**Results for crystals that contain strontium: volume per atom and band gap**

Below are calculated values for 12 crystals that contain strontium. The table gives the volume per atom and band gap, computed with PW91 in GPAW. The mean atomic mass comes from the formula, not from the calculations.

| crystal | structure | volume per atom (Å³) | mean atomic mass (u) | band gap (eV) |
|---|---|---|---|---|
| BaSrF4 | R-3m | 18.52 | 50.2 | 6.6 |
| BaSrF4 | P4/mmm | 18.50 | 50.2 | 6.5 |
| SrZnF4 | P4/mmm | 13.59 | 38.2 | 3.9 |
| Sr2TiSnO6 | Fm-3m | 12.97 | 43.8 | 3.1 |
| Sr2HfTiO6 | Fm-3m | 13.21 | 49.8 | 2.5 |
| SrCaZrTiO6 | F-43m | 13.03 | 36.3 | 2.5 |
| SrHfAl2O6 | P4/mmm | 10.26 | 41.6 | 2.1 |
| SrZrN2 | R-3m | 14.64 | 51.7 | 0.3 |
| SrAl2Si2 | P-3m1 | 22.82 | 39.6 | 0.0 |
| SrHg | CsCl type | 32.28 | 144.1 | 0.0 |
| SrCd | CsCl type | 33.31 | 100.0 | 0.0 |
| SrZn2Ga2 | P4/nmm | 20.90 | 71.6 | 0.0 |

The largest volume per atom belongs to SrCd, at 33.31 Å³. The smallest belongs to SrHfAl2O6, at 10.26 Å³. The volume per atom and the mean atomic mass tend to rise together. A larger volume per atom usually comes with a higher mean atomic mass. SrAl2Si2 and SrZrN2 go against this. SrAl2Si2 has a larger volume per atom (22.82 Å³ against 14.64 Å³), yet its mean atomic mass is lower (39.6 u against 51.7 u). The 4 crystals that contain oxygen have a mean volume per atom of 12.37 Å³. The others have a mean of 21.82 Å³.

With PW91, calculated band gaps usually come out smaller than measured ones. Volumes from PW91 are usually slightly larger than measured ones. As a result, densities come out slightly too low.